### Crystals that contain indium: calculated minimum direct gaps

For 11 crystals that contain indium, the minimum direct gaps were calculated with PBEsol+D3(BJ) using SIESTA, and the values are given below. The structures used here had been relaxed beforehand with PBE+D3(BJ). The values of mean atomic mass were obtained from the formula, not from the calculations.

```
crystal	structure	mean atomic mass (u)	minimum direct gap (eV)
GaIn3Se4	P3m1	91	0.27
GaInSe2	P-3m1	86	0.37
In8TeSe6S	R3m	97	0.28
In8Te2Se5S	Pm	100	0.21
In8Te2Se3S3	Pm	94	0.41
In6TeSe4S	Cm	97	0.80
Ga3In3TeSe5	Cm	90	0.40
GaInS2	P-3m1	62	0.97
In4Te2SeS	P3m1	103	0.18
GaInSeS	Cm	74	0.68
InSe	R3m	97	0.26
```

The minimum direct gap ranges from 0.18 eV for In4Te2SeS to 0.97 eV for GaInS2. Crystals with a higher mean atomic mass tend to have a smaller minimum direct gap. An exception is found in In6TeSe4S and GaInSe2: the mean atomic mass of In6TeSe4S is higher (97 u against 86 u), yet its minimum direct gap is larger (0.80 eV against 0.37 eV).